The table lists the defect formation energy, density of states near the Fermi level, maximum shift of a host atom and outward shift of the neighbours of 13 copper vacancies in crystals that contain copper, calculated with PBEsol in the unnamed plane-wave code.

| crystal | crystal structure | defect | defect formation energy (eV) | DOS within 0.4 eV of the Fermi level (states/eV per atom) | max. shift of a host atom (Å) | mean outward shift of neighbours (Å) |
|---|---|---|---|---|---|---|
| Al5Cu4Ag | Cm | Cu vacancy (next to 2 Ag, 7 Al and 3 Cu), cell of 29 atoms | 0.8 | 0.2 | 0.1 | −0.034 |
| Cu6GeSn | Pmm2 | Cu vacancy (site 4 of 4), cell of 31 atoms | 0.5 | 0.3 | 0.1 | −0.023 |
| Ti2Al2Cu2PtIr | P-4m2 | Cu vacancy (site 1 of 2), cell of 31 atoms | 0.3 | 0.6 | 0.1 | −0.069 |
| FeCu2Se2S | P3m1 | Cu vacancy (next to 3 S), cell of 35 atoms | 0.9 | 0.6 | 0.2 | −0.045 |
| SrCu2Sb2 | P4/nmm | Cu vacancy (5-fold site), cell of 29 atoms | 0.2 | 0.3 | 0.2 | −0.086 |
| LaCu7O12 | Im-3 | Cu vacancy (6-fold site), cell of 39 atoms | 3.7 | 0.6 | 0.2 | 0.108 |
| AlCu | C2/m | Cu vacancy (site 3 of 3), cell of 29 atoms | 0.9 | 0.2 | 0.1 | −0.043 |
| Cu2Sb | P4/nmm | Cu vacancy (12-fold site), cell of 23 atoms | 0.4 | 0.3 | 0.1 | −0.039 |
| Ni2Cu7 | P-31m | Cu vacancy (next to 10 Cu and 2 Ni), cell of 26 atoms | 1.3 | 0.6 | 0.0 | −0.024 |
| Al6Cu5Ir | Pmmm | Cu vacancy (next to 8 Al, 5 Cu and 1 Ir), cell of 23 atoms | 0.2 | 0.3 | 0.2 | −0.048 |
| Co3CuN | Pm-3m | Cu vacancy, cell of 34 atoms | 1.4 | 1.1 | 0.0 | 0.009 |
| LaCuAuGe2 | I-4m2 | Cu vacancy, cell of 24 atoms | 0.7 | 0.3 | 0.0 | −0.029 |
| AlCuAg | Imm2 | Cu vacancy, cell of 26 atoms | 0.4 | 0.2 | 0.2 | −0.024 |

A larger outward shift of the neighbours mostly goes with a higher defect formation energy in these crystals. An exception is the Cu vacancy in AlCuAg: its outward shift of the neighbours is larger than that of the Cu vacancy in FeCu2Se2S (−0.024 Å against −0.045 Å), yet its defect formation energy is lower (0.4 eV against 0.9 eV). Extremes of outward shift of the neighbours: maximum 0.108 Å (the Cu vacancy in LaCu7O12), minimum −0.086 Å (the Cu vacancy in SrCu2Sb2).

The defect energies given are for neutral defects, with atoms exchanged with the pure elements.